Calculations with PBE+D3(BJ) in VASP 6.6.1 provide the defect formation energy, density of states near the Fermi level and outward shift of the neighbours of 17 point defects in crystals that contain tellurium, which are given in the table below.

```
crystal,crystal structure,defect,defect formation energy (eV),DOS within 0.4 eV of the Fermi level (states/eV per atom),mean outward shift of neighbours (Å)
ZrHfTe2Se2,P2/m,"Hf vacancy, cell of 23 atoms",4.974,0.3,0.04
ZrTiTe2Se2,P2/m,"Zr vacancy, −0.8% biaxial strain in the (001) plane, cell of 23 atoms",4.704,0.4,-0.07
NbTeSe,Cm,"Te-on-Nb antisite (next to 2 Se and 4 Te), cell of 27 atoms",3.786,0.5,0.16
Hf2Te3Se,P3m1,"Hf vacancy (next to 3 Se and 3 Te), cell of 23 atoms",3.786,0.4,0.14
ZrTeSe,P3m1,"Se vacancy, cell of 26 atoms",3.465,0.4,0.29
TaMo3Te2S6,P-6m2,"S vacancy (site 2 of 3), cell of 35 atoms",3.279,0.2,0.19
ZrSnTe4,P3m1,"Te vacancy (site 1 of 4), cell of 23 atoms",3.058,0.6,0.31
NbWTeS3,P3m1,"S vacancy (site 2 of 3), cell of 23 atoms",2.800,0.4,-0.08
ZrSnTe2S2,P3m1,"Sn-on-S antisite (next to 3 Zr), cell of 24 atoms",2.681,0.5,0.10
Pt3TeSe5,P3m1,"Se vacancy (site 1 of 5), cell of 35 atoms",1.994,0.3,0.01
IrTe2,CdI2 type,"Ir vacancy, cell of 26 atoms",1.765,0.6,0.06
ZrPtTeSe3,P3m1,"Se vacancy (site 2 of 3), cell of 23 atoms",1.740,0.3,0.09
Sn2TeS3,P3m1,"Sn-on-S antisite (site 2 of 3), cell of 24 atoms",1.034,0.4,-0.03
TiMo3Te4S4,P3m1,"Te vacancy (site 1 of 4), cell of 35 atoms",0.914,0.3,0.29
Hf4Te3Se3S2,P3m1,"Te-on-Se antisite (site 2 of 3), cell of 36 atoms",0.876,0.2,0.07
P4Te3,R-3m,"Te-on-P antisite (3-fold site), cell of 28 atoms",0.417,0.3,0.27
TiTeSe,P-3m1,"Se-on-Te antisite, +1% biaxial strain in the (0001) plane, cell of 24 atoms",-0.484,0.6,-0.06
```

In this table, the outward shift of the neighbours and the density of states near the Fermi level show no clear relation. Of the crystals listed, the Te vacancy in ZrSnTe4 has the largest outward shift of the neighbours, 0.31 Å, and the S vacancy in NbWTeS3 the smallest, −0.08 Å.

Only neutral defects are treated, and the exchange of atoms is taken with respect to the pure elements.